Crystals that contain oxygen: minimum optical phonon frequency and mean nearest-neighbour distance

Calculations with SevenNet-l3i5 in SevenNet 0.13.0 were performed for 10 crystals that contain oxygen, and the resulting minimum optical phonon frequency and mean nearest-neighbour distance are collected in the table below.

```
crystal     structure  min. optical phonon at Γ (cm⁻¹)  mean nearest-neighbour distance (Å)
SrNbAl2O6       I-42m                          -271.15                                 1.99
Na2Sb2S3O3         R3                          -286.02                                 2.22
YScTa2O8           C2                            99.62                                 1.97
Sc2NbPbO6         R32                          -223.16                                 2.03
HfVO4           I-4m2                          -198.84                                 1.99
Zn4CdGeO6          Cm                            53.27                                 1.99
CoNi2WO6           R3                            92.22                                 1.99
TaNbAl2O8         I-4                           152.22                                 1.84
VAlCu4O8         P2/m                          -175.16                                 1.90
LiEuO2           R-3m                           101.07                                 1.96
```

As a rule, the crystals with the larger mean nearest-neighbour distance are those with the lower minimum optical phonon frequency. An exception is found in YScTa2O8 and VAlCu4O8: YScTa2O8 has the larger mean nearest-neighbour distance of the two (1.97 Å against 1.90 Å), yet its minimum optical phonon frequency is higher than that of VAlCu4O8 (99.62 cm⁻¹ against -175.16 cm⁻¹). The mean nearest-neighbour distance ranges from 1.84 Å for TaNbAl2O8 to 2.22 Å for Na2Sb2S3O3.

Imaginary phonon frequencies are reported in the table as negative values and are taken to mean that the structure, as given, is not stable.